**How crystals of space group R3m compare in maximum zone-centre phonon frequency without LO shift, basal-plane lattice thermal conductivity at 300 K and Debye temperature**

Using PET-OMAD-S as implemented in UPET, we computed the maximum zone-centre phonon frequency without LO shift, basal-plane lattice thermal conductivity at 300 K and Debye temperature of 6 crystals of space group R3m, and the table shows them side by side.

| crystal | max. phonon at Γ, no LO shift (cm⁻¹) | basal-plane lattice thermal conductivity at 300 K (W/(m K)) | elastic Debye temperature (K) |
|---|---|---|---|
| BaTiO3 | 512.5 | 7.0 | 423 |
| AlGaSbAs | 350.3 | 20.6 | 284 |
| KNbO3 | 554.5 | 8.7 | 434 |
| Ga2In5P7 | 352.8 | 28.5 | 309 |
| YSc3InN5 | 628.0 | 10.5 | 671 |
| GeSe | 142.8 | 4.5 | 253 |

Here maximum zone-centre phonon frequency without LO shift and Debye temperature follow one and the same ranking from top to bottom, without exception. The highest maximum zone-centre phonon frequency without LO shift in the table belongs to YSc3InN5, at 628.0 cm⁻¹, and the lowest maximum zone-centre phonon frequency without LO shift to GeSe, at 142.8 cm⁻¹.